**Crystals that contain oxygen: band gap, density of states at the Fermi level and volume per atom**

We calculated the band gap, density of states at the Fermi level and volume per atom of 6 crystals that contain oxygen with PBEsol, using VASP, and collected the results in the table below. The mean atomic mass comes straight from the formula, not from the calculations.

| crystal | structure | band gap (eV) | DOS at the Fermi level (states/eV per atom) | volume per atom (Å³) | mean atomic mass (u) |
|---|---|---|---|---|---|
| As2O5 | Cmmm | 0.00 | 0.195 | 11.011 | 32.8 |
| Bi2O5 | Cmmm | 0.00 | 0.395 | 16.941 | 71.1 |
| NbPb2BiO6 | P4/mmm | 0.00 | 0.210 | 14.979 | 81.2 |
| La2TiInO6 | P4/mmm | 0.00 | 0.467 | 13.011 | 53.7 |
| ZrNbPb2O6 | P4/mmm | 0.00 | 0.394 | 13.701 | 69.5 |
| In2O | Pn-3m | 0.00 | 0.486 | 21.183 | 81.9 |

The largest volume per atom belongs to In2O (21.183 Å³), the smallest volume per atom to As2O5 (11.011 Å³). Crystals with a higher mean atomic mass tend to have a larger volume per atom as well. NbPb2BiO6 and Bi2O5 run the other way. The mean atomic mass of NbPb2BiO6, at 81.2 u, is higher than the 71.1 u of Bi2O5, yet the volume per atom of NbPb2BiO6 is smaller, at 14.979 Å³ against 16.941 Å³. NbPb2BiO6 and In2O are almost level in mean atomic mass, at 81.2 u and 81.9 u. In volume per atom they are well apart, at 14.979 Å³ and 21.183 Å³.